# Calculated band gap and effective electron mass of crystals of three elements

The table lists the calculated band gap and effective electron mass of 13 crystals of three elements, obtained with mBJ in VASP 6.6.1. Structural relaxation was carried out beforehand with PBE. The mean atomic mass is not computed but derived from the chemical formula.

\begin{tabular}{lrrr}
\hline
crystal & band gap (eV) & mean atomic mass (u) & electron mass (mₑ) \\
\hline
LiPF6 (R-3) & 11.1 & 19.0 & 1.570 \\
Al2SiO5 (Pnnm) & 7.1 & 20.3 & 0.483 \\
LuScO3 (C2/m) & 5.1 & 53.6 & 1.706 \\
ScAl5N6 (P31m) & 5.0 & 22.0 & 1.642 \\
Li2ZrO3 (C2/c) & 4.9 & 25.5 & 0.989 \\
CaZrO3 (P4mm) & 4.5 & 35.9 & 0.833 \\
Pb2B2O5 (P-1) & 4.0 & 57.3 & 0.821 \\
SnSiO4 (I4\_1md) & 3.8 & 35.1 & 0.339 \\
Na2SO (P31m) & 3.6 & 23.5 & 0.695 \\
MgZnSe2 (P3m1) & 3.0 & 61.9 & 0.230 \\
InAlN2 (R3m) & 1.3 & 42.5 & 0.215 \\
Al3SbAs2 (P3m1) & 1.3 & 58.8 & 0.148 \\
TaNbN2 (Imm2) & 0.6 & 75.5 & 0.537 \\
\hline
\end{tabular}

Crystals with a higher mean atomic mass tend to have a smaller band gap. Against this tendency, LuScO3 has a higher mean atomic mass than Na2SO (53.6 u and 23.5 u) and still a larger band gap (5.1 eV and 3.6 eV). Crystals that contain nitrogen (3 in the table) average 2.3 eV in band gap, the others 4.8 eV.